Using GPAW with PBEsol, we calculated the density of states near the Fermi level and degree of spin polarisation near the Fermi level of 8 crystals of space group C2/m. The table summarises these values. We should keep in mind that the mean atomic mass comes from the formula alone, not from the calculations.

```
crystal	DOS within 0.2 eV of the Fermi level (states/eV per atom)	mean atomic mass (u)	degree of spin polarisation (%)
NaNiO2	0.228	28.42	89.38
AlIn2FeO6	0.405	40.85	63.34
CaHfMn4Si4	0.515	55.07	15.54
CaZrMn4Si4	0.539	46.34	12.13
CaTiMn4Si4	0.566	42.00	26.80
Fe5Co3	0.747	57.00	37.82
Co3Se4	0.784	70.38	9.27
CoNi3	1.201	58.75	73.26
```

Crystals with a higher density of states near the Fermi level mostly have a higher mean atomic mass as well, although this is a tendency rather than a strict rule. Not every pair follows this. Although CaTiMn4Si4 has a higher density of states near the Fermi level than CaHfMn4Si4 (0.566 states/eV per atom against 0.515 states/eV per atom), its mean atomic mass is lower (42.00 u against 55.07 u). For CaTiMn4Si4 0.566 states/eV per atom, CaZrMn4Si4 0.539 states/eV per atom, CaHfMn4Si4 0.515 states/eV per atom, which differ only in one element from the same group, the density of states near the Fermi level decreases from each crystal to the next.